I ran TPSS calculations in VASP 6.6.1 for 9 crystals of four elements, and the table gives the densities of states at the Fermi level that came out of them. The geometries were fixed in advance by a relaxation with PBEsol, and these calculations used them as they were. The mean atomic mass is given by the formula and does not depend on the calculations.

| crystal | structure | DOS at the Fermi level (states/eV per atom) | mean atomic mass (u) |
|---|---|---|---|
| Ti4Al2PC | P-3m1 | 0.554 | 36.05 |
| HfCoPdSi2 | I-4m2 | 0.595 | 80.00 |
| FeRuBi2O6 | R3 | 0.486 | 67.09 |
| AlGaSbN | Pmm2 | 0.309 | 58.12 |
| HfCoPtSi2 | I-4m2 | 0.540 | 97.73 |
| Ti4Al2CN | P-3m1 | 0.492 | 33.93 |
| NiCuAg4Sn2 | P-4m2 | 0.359 | 98.89 |
| HfVCoSi2 | I-4m2 | 0.564 | 68.91 |
| GaInAsN | I2_12_12_1 | 0.009 | 68.37 |

The density of states at the Fermi level ranges from 0.009 states/eV per atom for GaInAsN to 0.595 states/eV per atom for HfCoPdSi2. Knowing the mean atomic mass of a crystal in this table tells me little about its density of states at the Fermi level.